We calculated the volume per atom, maximum atomic spin moment and formation energy of 15 crystals of space group C222 with PBEsol, using VASP 6.6.1, and the results are collected in the table. Unlike the other columns, the mean atomic mass needs no calculation beyond the chemical formula.

```
crystal      mean atomic mass (u)  volume per atom (Å³)  max. spin moment of an atom (μB)  formation energy (eV/atom)
Hf2NbMoO8                   56.15                  13.4                             2.090                      −2.889
TiNb2VO8                    34.38                  12.0                             1.893                      −2.737
Nb3VO8                      38.14                  11.3                             0.752                      −2.597
Ta2NbVO8                    52.81                  12.7                             2.274                      −2.629
HfNbV2O8                    41.77                  12.1                             1.417                      −2.779
Ti2NbMoO8                   34.38                  12.0                             1.544                      −2.671
Ti3VO8                      26.88                  11.2                             0.839                      −2.957
Ti2VWO8                     38.21                  11.4                             1.652                      −2.649
Ti2TaNbO8                   41.47                  12.1                             0.454                      −2.912
Hf2CoPt3Si4                111.35                  14.9                             0.542                      −0.808
ZrTiMo2O8                   38.25                  12.7                             1.357                      −2.513
TiV3O8                      27.39                  10.8                             0.997                      −2.592
Fe5Ni3                      56.91                  10.9                             2.545                       0.028
NbV3O8                      31.14                  11.3                             1.300                      −2.501
Hf2VWO8                     59.98                  12.9                             1.990                      −2.842
```

The mean atomic mass and the volume per atom tend to move together. A higher mean atomic mass usually comes with a larger volume per atom, but not in every case. Fe5Ni3 does not fit this tendency: its mean atomic mass is higher than that of TiNb2VO8 (56.91 u against 34.38 u), yet its volume per atom is smaller (10.9 Å³ against 12.0 Å³). No crystal in the table exceeds Hf2CoPt3Si4 in volume per atom, which reaches 14.9 Å³ there, and none falls below TiV3O8, at 10.8 Å³. These results say nothing about whether every crystal here can be made, and some of them exist only on paper.